Comparing gap between filled and empty levels and substitution energy in point defects in crystals that contain oxygen

Here we look at 9 point defects in crystals that contain oxygen. For each one, the table gives the gap between filled and empty levels and substitution energy, calculated with r2SCAN using GPAW 26.7.0.

```
crystal  crystal structure                      defect  gap between filled and empty levels (eV)  substitution energy (eV)
MgZnO2                P3m1  In-doped, cell of 36 atoms                                       0.0                      3.93
ZnO               wurtzite  Ta-doped, cell of 36 atoms                                       0.0                      1.73
MgO              rock salt  Na-doped, cell of 32 atoms                                       0.0                      4.95
TaNbO5                P2/m  Hf-doped, cell of 28 atoms                                       0.0                      0.71
PbO2              P4_2/mnm  Sn-doped, cell of 24 atoms                                       0.0                     -2.51
Zr3HfO8               Amm2  Nb-doped, cell of 24 atoms                                       0.4                      3.31
HfO2                Pca2_1   H-doped, cell of 24 atoms                                       0.5                      6.36
BaWO4               I4_1/a  Cl-doped, cell of 24 atoms                                       1.4                      3.22
In2O3                 R-3c  Lu-doped, cell of 30 atoms                                       2.0                     -4.83
```

The gap between filled and empty levels and the substitution energy show no clear connection in these results.

We treat the defects as neutral, and we give their energies for an exchange of atoms with the pure elements.